## Table of basal-plane Drude plasma energy and density of states near the Fermi level for crystals of the WC type

Calculations with PBEsol in FLEUR give the basal-plane Drude plasma energy and density of states near the Fermi level of 6 crystals of the WC type. The table collects the results. A prior relaxation with PBE provided the crystal structures.

```
crystal	basal-plane Drude plasma energy (eV)	DOS within 0.2 eV of the Fermi level (states/eV per atom)
IrRu	8.0	0.96
LiPt	7.9	0.31
NbN	1.7	0.12
AlAg	6.9	0.26
AlCu	6.3	0.25
LiIr	8.5	0.65
```

At the top of the range lies LiIr, with a basal-plane Drude plasma energy of 8.5 eV. At the bottom lies NbN, with 1.7 eV. A trend is visible. Crystals with a higher density of states near the Fermi level mostly show a higher basal-plane Drude plasma energy. Compare IrRu and LiIr. The density of states near the Fermi level of IrRu is higher, at 0.96 states/eV per atom against 0.65 states/eV per atom. Yet its basal-plane Drude plasma energy is lower: 8.0 eV against 8.5 eV.